### Table of change in volume per atom and density of states near the Fermi level: phosphorus-doped crystals

Here we compare 11 phosphorus-doped crystals by their change in volume per atom and density of states near the Fermi level. The values are not measured but calculated, with PBEsol in VASP.

```
crystal     crystal structure                     defect  change in volume (%)  DOS within 0.4 eV of the Fermi level (states/eV per atom)
NaLiFe2As2               P4mm  P-doped, cell of 24 atoms                 −1.38                                                      0.577
RbCu4S3                P4/mmm  P-doped, cell of 32 atoms                 −0.02                                                      0.410
TiMo3CN3                 P3m1  P-doped, cell of 32 atoms                  2.74                                                      0.370
TaNbCN                   P3m1  P-doped, cell of 32 atoms                  3.05                                                      0.365
PtTe2               CdI2 type  P-doped, cell of 27 atoms                 −1.72                                                      0.353
NbC                 rock salt  P-doped, cell of 32 atoms                  2.93                                                      0.346
Ta2NbC3                 P-3m1  P-doped, cell of 24 atoms                  3.70                                                      0.337
AgBiTe2                  R-3m  P-doped, cell of 28 atoms                 −2.10                                                      0.312
Au5Sb                     R32  P-doped, cell of 24 atoms                 −1.33                                                      0.312
Ti3WC4                   R-3m  P-doped, cell of 32 atoms                  3.33                                                      0.232
RhB                 NiAs type  P-doped, cell of 32 atoms                  2.25                                                      0.204
```

There is no obvious connection here between change in volume per atom and density of states near the Fermi level. Of all the crystals listed, P-doped Ta2NbC3 has the largest change in volume per atom (3.70 %) and P-doped AgBiTe2 the smallest (−2.10 %). Averaged over the 5 crystals that contain carbon, the change in volume per atom is 3.15 %. Over the remaining crystals it is −0.72 %.